# Calculated distance to the site's neighbours and substitution energy for point defects in crystals that contain lithium

The following distance to the site's neighbours and substitution energy of 19 point defects in crystals that contain lithium were calculated with VASP 6.6.1 at the LDA level.

```
crystal     crystal structure                                                               defect  mean distance to neighbours (Å)  substitution energy (eV)
LiAlO2                   R-3m                                           Na-doped, cell of 64 atoms                            2.144                       1.2
Li3Bi                P6_3/mmc                                           Se-doped, cell of 24 atoms                            2.895                      -0.7
Li2NbBiO6                  R3                                           Sn-doped, cell of 40 atoms                            2.074                      -0.7
LiAg7                   Fm-3m                                           Au-doped, cell of 32 atoms                            2.823                      -0.2
LiAlPI                    R3m                                           Zn-doped, cell of 28 atoms                            2.325                      -0.1
RbLiO                P6_3/mmc                                           Pb-doped, cell of 24 atoms                            2.314                       3.4
LiInO                    Cmmm  Pb-doped, −0.8% biaxial strain in the (110) plane, cell of 24 atoms                            2.289                       0.4
LiZnP            half-Heusler                                           Ni-doped, cell of 48 atoms                            2.359                       1.9
Li                        hcp                                           Mg-doped, cell of 48 atoms                            3.003                      -0.2
LiAsO3                    R-3                                           Ge-doped, cell of 40 atoms                            1.888                       0.9
Li4HgRh2Si                R3m                                           Ga-doped, cell of 32 atoms                            2.543                       0.4
LiCd                    Fd-3m                                           Ga-doped, cell of 32 atoms                            2.789                       0.4
LiHg3                P6_3/mmc                                           Ni-doped, cell of 24 atoms                            2.962                       2.0
LiInTeO                  Pmm2                                           Sn-doped, cell of 32 atoms                            2.246                       0.1
LiAgCl2              I4_1/amd                                            K-doped, cell of 32 atoms                            2.804                      -2.7
KLiMnO2                  C2/m                                           Fe-doped, cell of 30 atoms                            1.986                       0.3
SrLi2GeS4               I-42m  Sb-doped, +0.8% biaxial strain in the (001) plane, cell of 32 atoms                            2.454                       2.0
LiZrSiP                P4/nmm                                           Cd-doped, cell of 32 atoms                            2.563                       1.5
Ba2LiOsO6               Fm-3m                                            W-doped, cell of 40 atoms                            1.926                      -4.6
```

The substitution energy ranges from -4.6 eV for W-doped Ba2LiOsO6 to 3.4 eV for Pb-doped RbLiO. Knowing the distance to the site's neighbours of a crystal here says little about its substitution energy. A close distance to the site's neighbours, 2.325 Å against 2.314 Å, does not give Zn-doped LiAlPI and Pb-doped RbLiO a close substitution energy, which is -0.1 eV against 3.4 eV.

Defect energies are given for neutral defects, with atoms exchanged with the pure elements.